The table lists the calculated band gap and ionisation energy of 15 sheets that contain tin. All values were obtained with LDA in VASP. Before these calculations, all structures had been relaxed with PBE+D3(BJ).

```
crystal,form,band gap (eV),ionisation energy (eV)
TiSnSe4,single layer,0.000,5.71
ZrSn3Se8,single layer,0.145,6.15
ZrHfSnSe6,2 layers,0.213,5.91
TiSn2S6,2 layers,0.354,6.53
HfSn2SeS5,2 layers,0.377,6.25
TiSn4S10,2 layers,0.490,6.61
Hf2TiSnS8,single layer,0.538,6.51
SnSe2,single layer,0.642,6.16
PtSnSe4,single layer,0.712,5.63
ZrSn2S6,2 layers,0.751,6.72
Zr2PtSnS8,2 layers,1.021,6.56
Sn3Se2S4,2 layers,1.048,6.59
PtSnSe2S2,single layer,1.118,6.13
SnS2,5 layers,1.196,6.74
SnO,single layer,2.934,5.66
```

Within this table, knowing the ionisation energy of a crystal does not indicate its band gap. A mean ionisation energy of 6.52 eV is found for the 9 crystals that contain sulfur, compared with 5.87 eV for the rest. A similar ionisation energy does not imply a similar band gap: PtSnSe4 has 5.63 eV and 0.712 eV, SnO has 5.66 eV and 2.934 eV.